The table lists minimum direct gaps for 14 crystals of two elements, calculated at the PBE level with Elk 10.4.9. The crystal structures were relaxed beforehand with PBEsol. Values of mean atomic mass come from the chemical formula rather than from the calculations.

```
crystal              mean atomic mass (u)  minimum direct gap (eV)
Rb2O (antifluorite)                  62.3                    2.292
K2Se (antifluorite)                  52.4                    2.399
BeS2 (Cccm)                          24.4                    1.104
Li3P (P6_3/mmc)                      12.9                    2.125
YN (rock salt)                       51.5                    0.527
LiBr (CsCl type)                     43.4                    3.816
MnF2 (rutile)                        31.0                    2.266
ZrO2 (P2_1/c)                        41.1                    3.701
MgS (zinc blende)                    28.2                    3.490
MgS2 (R-3m)                          29.5                    1.093
NbN (I4_1md)                         53.5                    0.674
Li2O (antifluorite)                  10.0                    5.436
ZnO (zinc blende)                    40.7                    0.711
LiI (zinc blende)                    66.9                    4.498
```

The minimum direct gaps span 0.527 eV (YN) to 5.436 eV (Li2O). No clear link between minimum direct gap and mean atomic mass appears among these crystals. The 4 crystals that contain lithium have a mean minimum direct gap of 3.969 eV, the others one of 1.826 eV.